Calculated Fermi velocity and density of states near the Fermi level of crystals of space group Immm

I calculated Fermi velocity and density of states near the Fermi level for 11 crystals of space group Immm with PBE, using FLEUR. The results are collected in the table below. All structures used here had first been relaxed with PBEsol. I did not calculate the mean atomic mass. It is taken from the formula of each crystal.

```
crystal  mean Fermi velocity (×10⁵ m/s)  mean atomic mass (u)  DOS within 0.2 eV of the Fermi level (states/eV per atom)
NiRu3                              3.47                 90.48                                                      1.110
AlRu3                              3.23                 82.55                                                      0.906
TiSi2                              5.96                 34.68                                                      0.457
WMo3                               7.37                117.92                                                      0.573
InBi                              11.56                161.90                                                      0.440
AlCo2Rh                            2.56                 61.94                                                      0.962
NiRh2                              2.75                 88.17                                                      1.687
CoMo3                              3.69                 86.70                                                      1.036
TiGe2                              5.61                 64.38                                                      0.550
VPt2                               4.71                147.03                                                      0.675
PtRu3                              3.29                124.57                                                      1.417
```

On the whole, a higher Fermi velocity goes with a lower density of states near the Fermi level in this table. PtRu3 and AlCo2Rh are an exception. PtRu3 has the higher Fermi velocity (3.29 ×10⁵ m/s against 2.56 ×10⁵ m/s). Yet its density of states near the Fermi level is higher, at 1.417 states/eV per atom against 0.962 states/eV per atom. The largest value of Fermi velocity in this set, 11.56 ×10⁵ m/s, is that of InBi. The smallest, 2.56 ×10⁵ m/s, is that of AlCo2Rh.